The following table covers 8 crystals of space group P6/mmm that contain cobalt and gives their formation energy and net spin moment per atom as calculated with PBE+U in VASP. The mean atomic mass does not come from the calculations. It follows directly from the formula.

| crystal | mean atomic mass (u) | formation energy (eV/atom) | net moment per atom (μB) |
|---|---|---|---|
| GdCo4B | 67.3 | -0.27 | 0.541 |
| Gd3Co11Si4 | 68.5 | -0.44 | 0.756 |
| EuAl9Co2 | 42.7 | -0.41 | 0.589 |
| GdGa9Co2 | 75.2 | -0.27 | 0.646 |
| GdCo3RuB | 74.3 | -0.23 | 0.942 |
| GdAl9Co2 | 43.2 | -0.37 | 0.627 |
| Gd2CoSi3 | 76.3 | -0.74 | 2.376 |
| GdCo6Si6 | 52.3 | -0.53 | 0.554 |

Gd2CoSi3 tops the table in net spin moment per atom with 2.376 μB. GdCo4B sits at the bottom with 0.541 μB. The net spin moment per atom and the mean atomic mass mostly increase together across the table. The trend fails for EuAl9Co2 against GdCo4B: EuAl9Co2 leads in net spin moment per atom (0.589 μB against 0.541 μB), but its mean atomic mass is lower (42.7 u against 67.3 u).